## Table of computed net spin moments per atom for crystals of three elements

Calculations with HSEsol in VASP provided the net spin moments per atom of the 10 crystals of three elements collected in the following table. The calculations rest on crystal structures obtained beforehand by relaxation with PBE. The mean atomic mass follows from the formula of each compound and is included for reference, not as a calculated result.

\begin{tabular}{lrrr}
\hline
crystal & structure & mean atomic mass (u) & net moment per atom (μB) \\
\hline
Mn2TeSe & P3m1 & 79.11 & 2.500 \\
GdAlO3 & R-3c & 46.45 & 1.400 \\
MgMnTe2 & Pmn2\_1 & 83.61 & 1.250 \\
LaFeO3 & cubic perovskite & 48.55 & 1.000 \\
Cr2CdS4 & spinel & 49.23 & 0.857 \\
MnCd4Te5 & Imm2 & 114.26 & 0.500 \\
VWO4 & P2\_1/c & 49.80 & 0.487 \\
MgFeO3 & R-3 & 25.63 & 0.400 \\
Ce2TeS2 & P-3m1 & 94.39 & 0.400 \\
TiVO4 & Pmc2\_1 & 27.13 & 0.167 \\
\hline
\end{tabular}

The values of the net spin moment per atom span the interval between 0.167 μB, found for TiVO4, and 2.500 μB, found for Mn2TeSe. The values given here reveal no systematic dependence of the net spin moment per atom on the mean atomic mass. Among the crystals in the table, 3 contain manganese. Their mean net spin moment per atom is 1.417 μB, compared with 0.673 μB for the remainder.